Calculated values of shear modulus and transverse speed of sound are given below for 13 crystals of space group P-4m2. All were obtained with PET-OMat-S in UPET.

```
crystal     shear modulus (GPa)  transverse speed of sound (km/s)
InB3P4                       67                               4.2
Si14GePb                     52                               4.0
Al3AsP2                      44                               4.0
Al2Ga3InP6                   45                               3.5
Li2Ga2SiGe                   41                               3.2
Fe2Co3Ni3                    87                               3.2
Mg2Cu2SnSb                   33                               2.4
Al2GaInSb4                   24                               2.3
Hf2AlAsTe2                   39                               2.1
MgMnSe2                      13                               1.9
GaAgSe2                      18                               1.8
LaGdPt2Bi2                   36                               1.8
CdHgS2                       17                               1.7
```

On the whole, the transverse speed of sound is higher where the shear modulus is higher, although the tendency is not strict. One departure from this is found for Fe2Co3Ni3 compared with Al3AsP2. The shear modulus is higher for Fe2Co3Ni3 (87 GPa against 44 GPa), but the transverse speed of sound is lower (3.2 km/s against 4.0 km/s).

A mean transverse speed of sound of 3.9 km/s is obtained for the 3 crystals that contain phosphorus, compared with 2.4 km/s for the rest. The highest transverse speed of sound in the table is found for InB3P4 (4.2 km/s), the lowest for CdHgS2 (1.7 km/s). Calculations of this kind do not show whether all of these crystals can be made, and some of them exist only on paper.